## Electron affinity, minimum direct gap and ionisation energy of films that contain arsenic

The table lists the electron affinity, minimum direct gap and ionisation energy of 13 films that contain arsenic. All values were calculated with LDA in GPAW. The atomic positions and cells had already been relaxed with PBE.

| crystal | crystal structure | film | electron affinity (eV) | minimum direct gap (eV) | ionisation energy (eV) |
|---|---|---|---|---|---|
| Ga2AsP(11-20) | R3m | 6.0 Å | 4.980 | 0.6 | 5.36 |
| GaInAsN(11-20) | P3m1 | 5.7 Å | 5.050 | 0.6 | 5.39 |
| InAs(110) | zinc blende | 8.8 Å | 4.441 | 0.7 | 5.12 |
| BeGeAsP(11-20) | R3m | 7.6 Å | 5.026 | 0.7 | 5.32 |
| GaIn2As3(100) | Imm2 | 8.5 Å | 4.371 | 0.8 | 5.13 |
| In2B2AsP3(11-20) | – | 7 Å, As at the surface | 4.562 | 0.8 | 5.01 |
| Ga4As3P(010) | Cm | 10.1 Å | 4.290 | 0.9 | 5.15 |
| Ga4In2AsP4N(100) | – | 8 Å, N at the surface | 4.423 | 0.9 | 5.34 |
| AlGaAsN(11-20) | P3m1 | 5.3 Å | 4.426 | 1.1 | 5.18 |
| Ga3As2N(100) | Imm2 | 7.6 Å | 4.225 | 1.1 | 5.35 |
| AlGa2As2P(010) | Imm2 | 12.0 Å | 4.258 | 1.4 | 5.25 |
| AlAs(110) | – | 12 Å, As at the surface | 4.536 | 1.5 | 5.52 |
| Al6As5P(10-10) | P31m | 18.1 Å | 4.106 | 1.6 | 5.53 |

As a rule, the electron affinity is smaller in the crystals whose minimum direct gap is larger. The rule is not strict. AlAs(110) has a larger minimum direct gap than Ga4As3P(010) (1.5 eV against 0.9 eV). Yet its electron affinity is larger: 4.536 eV against 4.290 eV.